Data for crystals of space group F-43m that contain ruthenium: maximum zone-centre phonon frequency without LO shift, formation energy and lattice parameter a

Calculations with SevenNet-l3i5 in SevenNet were performed for 11 crystals of space group F-43m that contain ruthenium, and the resulting maximum zone-centre phonon frequency without LO shift, formation energy and lattice parameter a are collected in the table below.

| crystal | max. phonon at Γ, no LO shift (cm⁻¹) | formation energy (eV/atom) | a (Å) |
|---|---|---|---|
| CoNi2Ru | 242 | 0.1848 | 5.6964 |
| Fe2RuSn | 208 | 0.0437 | 6.1574 |
| MgZrInRu | 233 | -0.1659 | 6.7314 |
| MgZrRuSn | 191 | -0.1773 | 6.7529 |
| MgZrZnRu | 263 | -0.2641 | 6.4898 |
| MgZrAlRu | 315 | -0.2807 | 6.5192 |
| CaRuPbBiO6 | 705 | -1.2481 | 8.3949 |
| BaCaRuBO6 | 649 | -1.5846 | 7.5982 |
| BaCaInRuO6 | 777 | -1.8111 | 8.2105 |
| BaCaGaRuO6 | 728 | -1.9067 | 7.9583 |
| CaZrRuPbO6 | 842 | -2.0250 | 8.1319 |

Crystals with a larger lattice parameter a mostly have a lower formation energy. An exception is found in CaRuPbBiO6 and BaCaGaRuO6: CaRuPbBiO6 has the larger lattice parameter a of the two (8.3949 Å against 7.9583 Å), yet its formation energy is higher than that of BaCaGaRuO6 (-1.2481 eV/atom against -1.9067 eV/atom). CaRuPbBiO6 is found to have the largest lattice parameter a in the table (8.3949 Å), while CoNi2Ru has the smallest (5.6964 Å). A mean lattice parameter a of 8.0588 Å is found for the 5 crystals that contain calcium, compared with 6.3912 Å for the rest.